Minimum direct gaps of crystals of three elements

This table gives calculated minimum direct gaps of 8 crystals of three elements. The calculations were done with revTPSS in VASP. The crystal structures had been relaxed with r2SCAN before these calculations. Unlike the other values, the mean atomic mass comes directly from the formula.

| crystal | minimum direct gap (eV) | mean atomic mass (u) |
|---|---|---|
| LiSi2N3 (Cmc2_1) | 5.715 | 17.52 |
| SnSiO4 (P2) | 3.024 | 35.13 |
| AgNO3 (R3m) | 2.348 | 33.97 |
| Mg3Cd2O5 (Immm) | 1.874 | 37.77 |
| TiRuO3 (R-3) | 0.610 | 39.39 |
| CoHO2 (Cmcm) | 0.338 | 22.98 |
| InAgS2 (R-3m) | 0.327 | 71.70 |
| Si3Ge2Sn (P3m1) | 0.275 | 58.04 |

The minimum direct gap ranges from 0.275 eV for Si3Ge2Sn to 5.715 eV for LiSi2N3. For most crystals, the larger the minimum direct gap, the lower the mean atomic mass. The trend does not always hold. SnSiO4 has a larger minimum direct gap than CoHO2 (3.024 eV against 0.338 eV), yet its mean atomic mass is higher: 35.13 u compared with 22.98 u. Splitting the table by whether the crystals contain silicon gives a mean minimum direct gap of 3.005 eV for those 3 and 1.099 eV for the others.